This table holds the band gap and mean nearest-neighbour distance for 10 crystals that contain fluorine. None of it is measured: the numbers were computed with rVV10, using the unnamed code.

| crystal | band gap (eV) | mean nearest-neighbour distance (Å) |
|---|---|---|
| CF4 (C2/c) | 9.0 | 1.34 |
| SiF4 (C2/c) | 7.5 | 1.58 |
| RbKAl2F8 (Cmmm) | 6.8 | 1.99 |
| PNF2 (Cmc2_1) | 5.4 | 1.57 |
| GeF4 (C2/c) | 5.0 | 1.73 |
| PaRbF6 (Cmme) | 3.9 | 2.29 |
| SnPbF4 (P4/nmm) | 3.3 | 2.31 |
| SnF4 (C2/c) | 2.7 | 2.08 |
| PbF4 (C2/c) | 1.2 | 2.22 |
| CaCdPF (P4/nmm) | 1.1 | 2.55 |

No crystal in the table has a mean nearest-neighbour distance above that of CaCdPF (2.55 Å) or below that of CF4 (1.34 Å). Crystals with a larger mean nearest-neighbour distance tend to have a smaller band gap, though this is a tendency and not a strict rule. An exception to watch for is PaRbF6. Its mean nearest-neighbour distance of 2.29 Å is above the 2.08 Å of SnF4, and still its band gap (3.9 eV) is larger than that of SnF4 (2.7 eV). Look at CF4 1.34 Å, SiF4 1.58 Å, GeF4 1.73 Å, SnF4 2.08 Å, PbF4 2.22 Å. One element is swapped for the next one down its group each time, and the mean nearest-neighbour distance increases at every step.